Calculated minimum optical phonon frequency, estimated Vickers hardness and elastic constant C13 of crystals of space group P-4m2

For 17 crystals of space group P-4m2, the minimum optical phonon frequency, estimated Vickers hardness and elastic constant C13 were calculated with SevenNet-l3i5. The program used was SevenNet. The table below shows the results.

```
crystal     min. optical phonon at Γ (cm⁻¹)  estimated Vickers hardness (GPa)  C13 (GPa)
GaInSb2                                  42                                 2      24.43
AlGaIn2Sb4                               34                                 2      27.60
In2SbAs                                  39                                 2      32.91
In4Sb3P                                  32                                 2      33.75
In2SbP                                   56                                 3      34.39
In6SbAs2P3                               37                                 4      35.82
In2AsP                                   62                                 4      37.85
GaInAs2                                  69                                 4      39.92
Si3Sn                                   128                                 5      42.59
SiGeSn2                                  75                                 3      42.62
Al3GaSb2P2                               62                                 4      45.49
Al2SbAs                                  83                                 3      47.66
SiGe3                                   101                                 5      52.76
Si3Ge                                   148                                 7      61.81
GaAlP2                                  123                                 6      62.53
Al4AsP3                                  96                                 6      66.43
GaInN2                                  147                                10     123.08
```

Crystals with a higher estimated Vickers hardness mostly have a higher elastic constant C13 as well. This is a tendency, not a strict rule. Compare In6SbAs2P3 and SiGeSn2. In6SbAs2P3 has the higher estimated Vickers hardness, 4 GPa against 3 GPa. Its elastic constant C13, however, is lower: 35.82 GPa against 42.62 GPa. The highest elastic constant C13 in the table belongs to GaInN2 (123.08 GPa), and the lowest to GaInSb2 (24.43 GPa). Split the table in two groups. The 8 crystals that contain antimony have a mean elastic constant C13 of 35.26 GPa, and all others have a mean of 58.84 GPa.

Calculations of this kind do not show whether all of these crystals can be made. Some of them exist only on paper.